## Calculated maximum zone-centre phonon frequency without LO shift, minimum direct gap and minimum optical phonon frequency for crystals of space group P-43m

For 10 crystals of space group P-43m, I calculated maximum zone-centre phonon frequency without LO shift, minimum direct gap and minimum optical phonon frequency with LDA in CP2K, and the table collects them. Mean atomic masses are taken from the formulas rather than calculated.

```
crystal	max. phonon at Γ, no LO shift (cm⁻¹)	mean atomic mass (u)	minimum direct gap (eV)	min. optical phonon at Γ (cm⁻¹)
B4AsN3	1154.57	20	0.8	379.44
GaAl3N4	716.45	26	3.4	245.69
Si3SnC4	800.71	31	1.8	232.92
AlB3As4	648.52	45	1.0	144.36
ScIn3N4	623.80	56	1.2	114.65
Al4As3P	403.21	45	1.4	98.65
Ga3AlAs4	362.40	67	0.8	69.45
AlIn3As4	332.46	84	0.2	48.62
ZnCd3Se4	207.36	90	0.5	41.84
Zr3TiSe8	260.03	79	0.2	-48.63
```

In general, a higher mean atomic mass goes with a smaller minimum direct gap in this table. An exception shows up with Al4As3P, whose mean atomic mass of 45 u is higher than that of B4AsN3 (20 u). Its minimum direct gap, 1.4 eV, is nonetheless larger than the 0.8 eV of B4AsN3. If you take the 3 crystals that contain nitrogen, their minimum direct gap averages 1.8 eV, while the rest come to 0.8 eV. In the table above, any negative phonon frequency should be read as an imaginary one. That tells you the structure is not stable as it stands.